A computational survey of volume per atom and density in crystals of space group P1 that contain silicon

The volume per atom and density of 7 crystals of space group P1 that contain silicon were determined by PBE calculations in VASP and are presented below. Values of the mean atomic mass follow from the formula of each crystal and are not calculation results.

```
crystal  mean atomic mass (u)  volume per atom (Å³)  density (g/cm³)
Si15C7                   23.0                 14.40              2.6
Si4N                     25.3                 14.21              3.0
Si2B3                    17.7                  9.60              3.1
NiSi5                    33.2                 16.14              3.4
PrBe3Si                  39.2                 14.75              4.4
HfSi3                    65.7                 16.89              6.5
TaSi2                    79.0                 15.39              8.5
```

- In general, the mean atomic mass is higher where the volume per atom is larger, although the relation is not strict.
- One departure from the trend concerns Si15C7 and Si4N: the volume per atom of Si15C7 is larger (14.40 Å³ versus 14.21 Å³), yet its mean atomic mass (23.0 u) is lower than that of Si4N (25.3 u).
- Among the crystals considered, HfSi3 has the largest volume per atom (16.89 Å³), while Si2B3 has the smallest (9.60 Å³).